The minimum direct gap and lattice parameter c given here for 12 crystals of space group I4/mcm that contain selenium were obtained by calculation, with r2SCAN as the method and GPAW 26.7.0 as the code. While the other values are calculated, the mean atomic mass is simply obtained from the chemical formula.

```
crystal  minimum direct gap (eV)  mean atomic mass (u)  c (Å)
NaGaSe2                    2.185                    63  6.387
AlGaSe2                    0.391                    64  6.194
LiInSe2                    1.899                    70  6.751
GaSe                       0.266                    74  6.262
InAgSe2                    0.316                    95  6.699
InSe                       0.179                    97  6.806
ScTlSe2                    1.596                   102  6.969
GaTlSe2                    0.790                   108  6.448
YTlSe2                     1.810                   113  7.457
InTlSe2                    0.971                   119  6.890
CdPbSe2                    0.274                   119  7.084
TlSe                       0.934                   142  7.067
```

The largest lattice parameter c in this set belongs to YTlSe2 (7.457 Å), and the smallest lattice parameter c belongs to AlGaSe2 (6.194 Å). Across the table, crystals with a higher mean atomic mass mostly have a larger lattice parameter c as well, although the link is not strict.

A counterexample appears with GaTlSe2 and LiInSe2: with 108 u against 70 u, GaTlSe2 has the higher mean atomic mass, and still its lattice parameter c is smaller, at 6.448 Å compared with 6.751 Å. The 4 crystals that contain gallium have a mean lattice parameter c of 6.323 Å, while the remaining crystals average 6.965 Å. With one element stepping down its group through GaSe 6.262 Å, InSe 6.806 Å, TlSe 7.067 Å, the lattice parameter c rises from each member to the next.